### Table of density of states near the Fermi level and maximum atomic spin moment for manganese-doped crystals

The 13 manganese-doped crystals in the table below were calculated with r2SCAN+rVV10 in the unnamed plane-wave code, and for each we give the density of states near the Fermi level and maximum atomic spin moment.

```
crystal   crystal structure                      defect  DOS within 0.4 eV of the Fermi level (states/eV per atom)  max. spin moment of an atom (μB)
CuAu                 P4/mmm  Mn-doped, cell of 32 atoms                                                      0.282                             4.249
SnO                  P4/nmm  Mn-doped, cell of 32 atoms                                                      0.025                             4.221
ZrRu              CsCl type  Mn-doped, cell of 32 atoms                                                      0.278                             4.152
Ni3Pt            Cu3Au type  Mn-doped, cell of 32 atoms                                                      1.072                             3.760
Ti2O              CdI2 type  Mn-doped, cell of 27 atoms                                                      0.411                             3.691
FeNi3            Cu3Au type  Mn-doped, cell of 32 atoms                                                      0.615                             3.547
TiSe2             CdI2 type  Mn-doped, cell of 27 atoms                                                      0.304                             3.278
NbC               rock salt  Mn-doped, cell of 32 atoms                                                      0.386                             3.220
Fe4Co3Ni              Im-3m  Mn-doped, cell of 32 atoms                                                      0.556                             3.077
Ta2Nb2C3                R3m  Mn-doped, cell of 28 atoms                                                      0.325                             3.030
VB2                  P6/mmm  Mn-doped, cell of 24 atoms                                                      0.367                             2.869
IrO2               P4_2/mnm  Mn-doped, cell of 24 atoms                                                      0.417                             2.565
MoSi2                I4/mmm  Mn-doped, cell of 27 atoms                                                      0.135                             1.258
```

Knowing the maximum atomic spin moment of a crystal in this set says little about its density of states near the Fermi level. Mn-doped CuAu has the largest maximum atomic spin moment in the table, at 4.249 μB, and Mn-doped MoSi2 has the smallest maximum atomic spin moment, at 1.258 μB.